Crystals that contain hafnium: calculated product of resistivity and mean free path, Drude plasma energy, density of states near the Fermi level and longitudinal speed of sound

Using PBEsol as implemented in VASP, we computed the product of resistivity and mean free path, Drude plasma energy, density of states near the Fermi level and longitudinal speed of sound of 7 crystals that contain hafnium. The table below summarizes these values.

| crystal | structure | resistivity × mean free path (×10⁻¹⁶ Ω m²) | Drude plasma energy (eV) | DOS within 0.2 eV of the Fermi level (states/eV per atom) | longitudinal speed of sound (km/s) |
|---|---|---|---|---|---|
| HfTi2C3 | P-3m1 | 24.0 | 3.6 | 0.15 | 7.9 |
| Zr2HfN3 | I4/mmm | 7.7 | 7.9 | 0.31 | 7.2 |
| HfTi3N2 | Amm2 | 13.5 | 3.8 | 0.48 | 7.0 |
| Hf2TiC2N | P3m1 | 14.3 | 5.0 | 0.21 | 7.0 |
| Hf2NbCN2 | P3m1 | 9.0 | 6.7 | 0.29 | 6.7 |
| HfTaSi | Ima2 | 13.8 | 4.0 | 0.54 | 5.3 |
| HfWSi | Ima2 | 24.0 | 2.7 | 0.50 | 5.2 |

Crystals with a higher longitudinal speed of sound tend to have a lower density of states near the Fermi level. The trend does not hold for Zr2HfN3 and Hf2TiC2N. Although the longitudinal speed of sound of Zr2HfN3, 7.2 km/s, is higher than that of Hf2TiC2N, 7.0 km/s, its density of states near the Fermi level is higher, at 0.31 states/eV per atom against 0.21 states/eV per atom.

Among these crystals, HfTi2C3 has the highest longitudinal speed of sound at 7.9 km/s, while HfWSi has the lowest at 5.2 km/s. The mean longitudinal speed of sound is 7.3 km/s among the 3 crystals that contain titanium and 6.1 km/s among the rest.